rev-vdW-DF2 calculations performed in Quantum ESPRESSO provide the minimum direct gap, density and mean nearest-neighbour distance of the 10 crystals of space group R-3 collected here.

```
crystal    minimum direct gap (eV)  density (g/cm³)  mean nearest-neighbour distance (Å)
Se                             1.1            4.961                               2.4329
AgBiP2Se6                      1.2            5.502                               2.3515
GeSiO3                         3.7            3.992                               1.8285
CdSnP2S6                       1.4            3.479                               2.2042
S                              1.9            2.364                               2.0955
SbI3                           2.0            5.014                               3.0307
CdPSe3                         1.2            5.061                               2.3409
PbPTe3                         0.5            6.273                               2.6185
InGeTe3                        0.5            5.958                               2.6591
GeBiTe3                        0.2            6.581                               2.7003
```

A larger minimum direct gap is, for most entries, accompanied by a lower density. The trend does not hold for GeSiO3 and S. Although the minimum direct gap of GeSiO3, 3.7 eV, is larger than that of S, 1.9 eV, the density of GeSiO3 (3.992 g/cm³) is higher than that of S (2.364 g/cm³). Among these crystals, GeSiO3 has the largest minimum direct gap (3.7 eV) and GeBiTe3 the smallest minimum direct gap (0.2 eV). Among the entries, 3 crystals contain tellurium. Their mean minimum direct gap is 0.4 eV, against 1.8 eV for the rest of the table.